We compute the mean nearest-neighbour distance and minimum direct gap of 8 crystals of space group Pm that contain oxygen with PBE, using CP2K 2026.2, and collect the results in the table. Unlike the other columns, the mean atomic mass depends only on the formula.

```
crystal   mean nearest-neighbour distance (Å)  mean atomic mass (u)  minimum direct gap (eV)
Y2Tl2S3O                                 2.64                    87                      1.8
K2TaNbO6                                 2.09                    45                      2.6
BaTiO3                                   2.07                    47                      2.9
La2YAlO6                                 2.06                    49                      3.4
MoSnO5                                   1.90                    42                      1.4
ZrTi3O8                                  1.87                    30                      3.0
HfTi3O8                                  1.87                    38                      3.0
Ti3GeO8                                  1.84                    29                      3.0
```

Where the mean atomic mass is higher, the mean nearest-neighbour distance is usually larger too. La2YAlO6 and K2TaNbO6 run against this tendency: La2YAlO6 has the higher mean atomic mass of the two (49 u against 45 u), yet its mean nearest-neighbour distance, 2.06 Å, is smaller than that of K2TaNbO6, 2.09 Å. Of all entries, Y2Tl2S3O has the largest mean nearest-neighbour distance, at 2.64 Å, and Ti3GeO8 has the smallest, at 1.84 Å.